# Table of maximum zone-centre phonon frequency without LO shift, minimum optical phonon frequency, band gap and volume per atom for crystals of space group I-4m2 that contain selenium

The table below lists the maximum zone-centre phonon frequency without LO shift, minimum optical phonon frequency, band gap and volume per atom of 7 crystals of space group I-4m2 that contain selenium, all calculated with PBEsol in the unnamed code.

| crystal | max. phonon at Γ, no LO shift (cm⁻¹) | min. optical phonon at Γ (cm⁻¹) | band gap (eV) | volume per atom (Å³) |
|---|---|---|---|---|
| Al2CuPSe2 | 430.8 | 64 | 0.9 | 20.993 |
| Ga2CuPSe2 | 352.6 | 60 | 0.2 | 21.006 |
| ZrHfSi2Se8 | 461.8 | -42 | 0.7 | 24.238 |
| In2CuPSe2 | 310.1 | 49 | 0.0 | 24.529 |
| Y2CuPSe2 | 310.1 | 20 | 0.6 | 27.247 |
| In2CuSbSe2 | 199.2 | 33 | 0.0 | 27.376 |
| Hg5TeSe4 | 163.2 | 15 | 0.0 | 29.940 |

ZrHfSi2Se8 has the highest maximum zone-centre phonon frequency without LO shift here, 461.8 cm⁻¹, while Hg5TeSe4 has the lowest maximum zone-centre phonon frequency without LO shift, 163.2 cm⁻¹. Crystals with a larger volume per atom mostly have a lower maximum zone-centre phonon frequency without LO shift. Not every pair fits. ZrHfSi2Se8 has a volume per atom of 24.238 Å³ and Al2CuPSe2 one of 20.993 Å³, so the volume per atom of ZrHfSi2Se8 is larger, but the maximum zone-centre phonon frequency without LO shift of ZrHfSi2Se8 is higher: 461.8 cm⁻¹, compared with 430.8 cm⁻¹ for Al2CuPSe2. The series Al2CuPSe2 430.8 cm⁻¹, Ga2CuPSe2 352.6 cm⁻¹, In2CuPSe2 310.1 cm⁻¹ swaps one element for the next one down its group, and each step lowers the maximum zone-centre phonon frequency without LO shift. The table uses negative numbers for imaginary phonon frequencies. So wherever a negative frequency shows up, we can conclude that the structure is not stable in this form. It is worth keeping in mind that such calculations cannot tell us whether each of these crystals can be made, and a few exist only on paper.